## Crystals that contain tellurium: elastic constant C12, elastic constant C44 and band gap

The table lists elastic constant C12, elastic constant C44 and band gap for 7 crystals that contain tellurium. All values were calculated with PBE in VASP.

| crystal | C12 (GPa) | C44 (GPa) | band gap (eV) |
|---|---|---|---|
| AlInTe3 (P6_3/mmc) | 46.0 | 18.5 | 0.000 |
| B2TeS2 (I4_1md) | 19.2 | 60.8 | 1.807 |
| Hg2TeS (R-3m) | 46.6 | 13.7 | 0.000 |
| MgHgTe2 (P3m1) | 28.3 | 9.9 | 0.231 |
| ZnCd3Te4 (P3m1) | 28.6 | 12.5 | 0.584 |
| SrTe2 (Pa-3) | 18.7 | 5.2 | 1.655 |
| Zn5TeC2 (P-62m) | 51.5 | 20.0 | 0.000 |

A higher elastic constant C12 mostly goes with a smaller band gap. Compare B2TeS2 and SrTe2. For B2TeS2, the elastic constant C12 is 19.2 GPa, for SrTe2 it is 18.7 GPa. So the elastic constant C12 of B2TeS2 is higher. But the band gap of B2TeS2, 1.807 eV, is larger than that of SrTe2, 1.655 eV.